Results for cadmium-doped crystals that contain oxygen: substitution energy, gap between filled and empty levels, maximum atomic spin moment and change in volume per atom

This table collects the substitution energy, gap between filled and empty levels, maximum atomic spin moment and change in volume per atom of 6 cadmium-doped crystals that contain oxygen. Each value was calculated in the unnamed plane-wave code with HSE06.

```
crystal  crystal structure                      defect  substitution energy (eV)  gap between filled and empty levels (eV)  max. spin moment of an atom (μB)  change in volume (%)
Ta2O5                 C2/c  Cd-doped, cell of 28 atoms                    12.825                                       2.2                              1.12                   3.4
Si2N2O              Cmc2_1  Cd-doped, cell of 40 atoms                     9.614                                       1.1                              0.59                   2.8
SnO2                  Pbcn  Cd-doped, cell of 24 atoms                     6.573                                       0.9                              0.35                   1.6
Ca2SnO4               Pbam  Cd-doped, cell of 28 atoms                     5.867                                       0.6                              0.32                   1.1
Li2O                  Pnma  Cd-doped, cell of 48 atoms                     5.155                                       1.0                              0.17                   6.6
La2O3                P-3m1  Cd-doped, cell of 45 atoms                     8.672                                       0.0                              0.23                   0.1
```

The maximum atomic spin moment ranges from 0.17 μB for Cd-doped Li2O to 1.12 μB for Cd-doped Ta2O5. The table shows a tendency for the maximum atomic spin moment to be larger in crystals whose substitution energy is higher. One counterexample is Cd-doped La2O3, whose substitution energy of 8.672 eV is higher than that of Cd-doped SnO2 (6.573 eV). Its maximum atomic spin moment of 0.23 μB is nevertheless smaller than the 0.35 μB found for Cd-doped SnO2.